The table lists 12 crystals that contain tantalum with their shear modulus, elastic constant C11 and Fermi velocity. All values were calculated with r2SCAN in VASP.

| crystal | structure | shear modulus (GPa) | C11 (GPa) | mean Fermi velocity (×10⁵ m/s) |
|---|---|---|---|---|
| TaAlCuPt | F-43m | 37.57 | 222.6 | 4.80 |
| TaHg3 | Cu3Au type | 42.67 | 165.2 | 6.20 |
| TaAs | rock salt | 55.23 | 383.2 | 6.48 |
| TaPd | P4/nmm | 72.04 | 272.1 | 4.79 |
| TaNbSi2 | P4/mmm | 73.47 | 257.1 | 5.96 |
| TaPd | P4/mmm | 78.20 | 401.6 | 5.32 |
| TaRh | P4/mmm | 87.33 | 406.2 | 6.34 |
| TaS | I4_1md | 101.61 | 349.6 | 5.40 |
| TaPt | P4/mmm | 125.41 | 497.4 | 6.61 |
| HfTaB2 | P4/mmm | 136.62 | 386.7 | 8.28 |
| ZrTaCN | P4/mmm | 189.17 | 558.1 | 9.14 |
| TaMoN2 | P-6m2 | 195.96 | 630.3 | 4.69 |

The elastic constant C11 is highest for TaMoN2 (630.3 GPa) and lowest for TaHg3 (165.2 GPa). Crystals with a higher elastic constant C11 mostly have a higher shear modulus as well. TaAs and TaNbSi2 go against this. TaAs has a higher elastic constant C11 (383.2 GPa against 257.1 GPa), yet its shear modulus is lower (55.23 GPa against 73.47 GPa). TaAs and HfTaB2 are close in elastic constant C11, at 383.2 GPa and 386.7 GPa. In shear modulus they are far apart, at 55.23 GPa and 136.62 GPa.